Table: minimum direct gap, electron affinity and ionisation energy of films that contain oxygen

Here you find 9 films that contain oxygen, each with its minimum direct gap, electron affinity and ionisation energy. These numbers come from PBE calculations run in CP2K. For the geometry, we used structures that had already been relaxed with PBEsol.

```
crystal	crystal structure	film	minimum direct gap (eV)	electron affinity (eV)	ionisation energy (eV)
Cd2SnO4(010)	Pbam	14.9 Å	0.6	5.32	5.872
HfGeO4(100)	Cmmm	13.0 Å	1.1	6.90	8.001
CdAs2O6(11-20)	P-31m	9.8 Å	1.5	6.14	7.604
In2Si2O7(110)	C2/m	5.2 Å	2.3	5.08	7.255
LaSbO4(010)	Pbcn	12.9 Å	2.6	2.48	5.095
La3YO6(11-20)	P3m1	3.8 Å	2.8	1.31	4.090
SrTiO3(100)	I4/mcm	5.5 Å	3.2	2.30	5.480
CaSc2ZrO6(010)	P2_1/c	5.1 Å	3.5	1.72	5.164
Sc2O3(0001)	P-3m1	5.5 Å	4.0	3.17	7.152
```

Crystals with a larger electron affinity mostly have a smaller minimum direct gap. Sc2O3(0001) and La3YO6(11-20) go against this tendency. With an electron affinity of 3.17 eV, Sc2O3(0001) is above La3YO6(11-20) (1.31 eV), while the minimum direct gap of Sc2O3(0001), 4.0 eV, is larger than that of La3YO6(11-20), 2.8 eV.